Calculated values of the volume per atom, Poisson's ratio, bulk modulus and shear modulus are presented for 16 crystals that contain bismuth. The calculations were carried out with UPET at the PET-OMAD-S level.

| crystal | structure | volume per atom (Å³) | Poisson's ratio | bulk modulus (GPa) | shear modulus (GPa) |
|---|---|---|---|---|---|
| B6Bi | R-3m | 10.6 | 0.202 | 152.15 | 113.28 |
| Sc2GaBiN4 | C2/m | 12.2 | 0.277 | 166.75 | 87.34 |
| NbFeBi | half-Heusler | 18.1 | 0.334 | 156.66 | 58.40 |
| Li7BiO6 | R3 | 9.8 | 0.218 | 81.87 | 56.87 |
| Ba2CaBiN | P4/mmm | 29.9 | 0.191 | 39.00 | 30.40 |
| Al8Bi2SbAs5 | I-42m | 25.6 | 0.277 | 56.69 | 29.77 |
| InPd2Bi | Pmn2_1 | 19.4 | 0.376 | 105.44 | 28.61 |
| Cu4BiSb3S8 | Pm | 20.3 | 0.301 | 58.58 | 26.82 |
| Al2In2BiAs3 | Amm2 | 27.5 | 0.309 | 51.97 | 22.77 |
| AlGaBi2 | P-4m2 | 31.9 | 0.296 | 41.38 | 19.53 |
| Li3Bi | P6_3/mmc | 20.6 | 0.183 | 23.92 | 19.23 |
| TlBiTeSe | R3m | 31.1 | 0.281 | 34.63 | 17.71 |
| TlBiTe2 | R-3m | 33.6 | 0.266 | 31.66 | 17.59 |
| Mg3Bi2 | P-3m1 | 27.6 | 0.316 | 38.77 | 16.24 |
| Li2AgBi | Pm-3m | 18.5 | 0.381 | 42.31 | 10.95 |
| PbBi | P4/mmm | 30.2 | 0.412 | 49.86 | 9.35 |

- Across the table, the shear modulus spans from 9.35 GPa in PbBi up to 113.28 GPa in B6Bi.
- In broad terms, the shear modulus tends to be higher where the bulk modulus is higher.
- Comparing PbBi with Li3Bi illustrates a departure from the trend. With a bulk modulus of 49.86 GPa against 23.92 GPa, PbBi might be expected to follow the pattern, yet its shear modulus of 9.35 GPa is lower than the 19.23 GPa found for Li3Bi.
- Another deviation concerns Al2In2BiAs3 and Ba2CaBiN. Although the bulk modulus of Al2In2BiAs3 is higher (51.97 GPa versus 39.00 GPa), its shear modulus is lower (22.77 GPa versus 30.40 GPa).

It should be borne in mind that such calculations cannot show whether every crystal considered here can be made, and some are purely hypothetical.